**Calculated density of states near the Fermi level and defect formation energy of indium vacancies**

The values below are calculated, not measured. They give the density of states near the Fermi level and defect formation energy of 13 indium vacancies, from PBEsol runs in GPAW 26.7.0.

| crystal | crystal structure | defect | DOS within 0.4 eV of the Fermi level (states/eV per atom) | defect formation energy (eV) |
|---|---|---|---|---|
| Sc3In | Cu3Au type | In vacancy, cell of 31 atoms | 1.57 | 2.6 |
| MgIn2 | I4/mmm | In vacancy, cell of 26 atoms | 0.43 | 0.4 |
| In2GeTe4 | – | In vacancy, sheet, cell of 27 atoms | 0.40 | 2.0 |
| GaIn2Te2Se | P3m1 | In vacancy (next to 6 Te), cell of 23 atoms | 0.38 | 0.4 |
| In7Au4Sb | Amm2 | In vacancy (site 2 of 5), cell of 23 atoms | 0.36 | 1.0 |
| GaIn2SbAs2 | P3m1 | In vacancy (next to 3 As and 1 Sb), cell of 23 atoms | 0.34 | 2.5 |
| GaIn5As6 | Amm2 | In vacancy (next to 6 As and 2 In), cell of 23 atoms | 0.34 | 0.9 |
| GaIn3Sb4 | R3m | In vacancy (site 1 of 3), cell of 31 atoms | 0.32 | 2.2 |
| InCuSnO4 | Imma | In vacancy, cell of 27 atoms | 0.30 | 3.6 |
| AlIn2Sb2N | P3m1 | In vacancy (4-fold site), cell of 23 atoms | 0.30 | 0.6 |
| MnIn2FeO6 | P-6m2 | In vacancy, cell of 29 atoms | 0.25 | 3.6 |
| GaIn3Sb2As2 | Pm | In vacancy (site 1 of 3), cell of 31 atoms | 0.23 | 1.6 |
| InBAsP | P3m1 | In vacancy, cell of 35 atoms | 0.15 | 0.5 |

No clear pattern connects the density of states near the Fermi level with the defect formation energy in this table.

These are neutral defects. The energies are given for atoms exchanged with the pure elements.